Crystals of three elements and their calculated formation energy, elastic constant C13 and elastic constant C12

PBE calculations with the unnamed code were performed for 12 crystals of three elements, and the resulting formation energy, elastic constant C13 and elastic constant C12 are given in the table.

\begin{tabular}{lrrrr}
\hline
crystal & structure & formation energy (eV/atom) & C13 (GPa) & C12 (GPa) \\
\hline
RuBiO3 & R3c & -0.8914 & 97.2 & 186.5 \\
Zr3NbO8 & I4/mmm & -3.0621 & 114.0 & 118.0 \\
Ga3InN4 & P3m1 & -0.2455 & 80.9 & 99.8 \\
In2CN & R-3m & 0.9212 & 81.4 & 94.6 \\
ZrNiP2 & P4/nmm & -0.9819 & 109.5 & 93.1 \\
HfWSi2 & P-6m2 & -0.2178 & 156.7 & 86.0 \\
CeSnO4 & I4\_1/amd & -2.3020 & 99.3 & 71.0 \\
CdHgS2 & P4/mmm & -0.2444 & 55.6 & 48.3 \\
Sr6GaN5 & P6\_3/mcm & -0.5781 & 24.5 & 45.5 \\
Na3BiO4 & I-42m & -1.2794 & 35.7 & 35.1 \\
Hf4SeS7 & R3m & -1.5348 & 18.9 & 22.4 \\
KPd2As2 & P4/mmm & -0.4006 & 24.8 & 20.8 \\
\hline
\end{tabular}

As a general tendency, crystals whose elastic constant C13 is higher also have a higher elastic constant C12. An exception is provided by HfWSi2 and RuBiO3: HfWSi2 has the higher elastic constant C13 (156.7 GPa against 97.2 GPa), yet its elastic constant C12 is lower (86.0 GPa against 186.5 GPa).

A similar exception is presented by CeSnO4 and Ga3InN4. For CeSnO4, a higher elastic constant C13 was calculated (99.3 GPa, compared with 80.9 GPa for Ga3InN4), but the elastic constant C12 obtained for CeSnO4 (71.0 GPa) is lower than that of Ga3InN4, which amounts to 99.8 GPa. The upper end of the elastic constant C12 range is occupied by RuBiO3 (186.5 GPa) and the lower end by KPd2As2 (20.8 GPa).